### Calculated electron affinity, band gap and ionisation energy for films with (001) faces

Values of electron affinity, band gap and ionisation energy for 12 films with (001) faces follow. They were calculated with PBEsol in VASP.

```
crystal        crystal structure                    film  electron affinity (eV)  band gap (eV)  ionisation energy (eV)
KF(001)                rock salt                  15.9 Å                   0.691            5.4                   6.050
K2Na3Cl5(001)                  –  14 Å, K at the surface                   0.803            4.7                   5.529
RbReO4(001)               I4_1/a                  13.0 Å                   3.300            4.2                   7.532
HfTiO4(001)                 C2/m                  14.5 Å                   3.993            2.9                   6.912
Na4SnS4(001)             P-42_1c                   3.5 Å                   3.407            2.2                   5.645
K2In3I5(001)                   –  12 Å, K at the surface                   2.389            2.0                   4.367
Si(001)                  diamond         8.2 Å, H-capped                   3.754            1.4                   5.131
SiSn(001)                   Pmma         6.0 Å, H-capped                   4.001            1.0                   5.024
AgCl(001)              rock salt                  10.9 Å                   4.495            0.9                   5.444
SnO2(001)                   Pbcn                   7.9 Å                   6.622            0.7                   7.295
Ge(001)                  diamond        17.1 Å, H-capped                   3.773            0.6                   4.420
RuSe2(001)                  Pa-3                   9.0 Å                   4.381            0.6                   4.965
```

- The 3 crystals that contain potassium have a mean band gap of 4.0 eV, the others one of 1.6 eV.
- As the electron affinity rises, the band gap mostly falls.
- AgCl(001) is an exception: its electron affinity is larger than that of Ge(001) (4.495 eV against 3.773 eV), yet its band gap is larger (0.9 eV against 0.6 eV).
- Another exception: HfTiO4(001) exceeds K2In3I5(001) in electron affinity (3.993 eV against 2.389 eV), while its band gap of 2.9 eV is larger than the 2.0 eV of K2In3I5(001).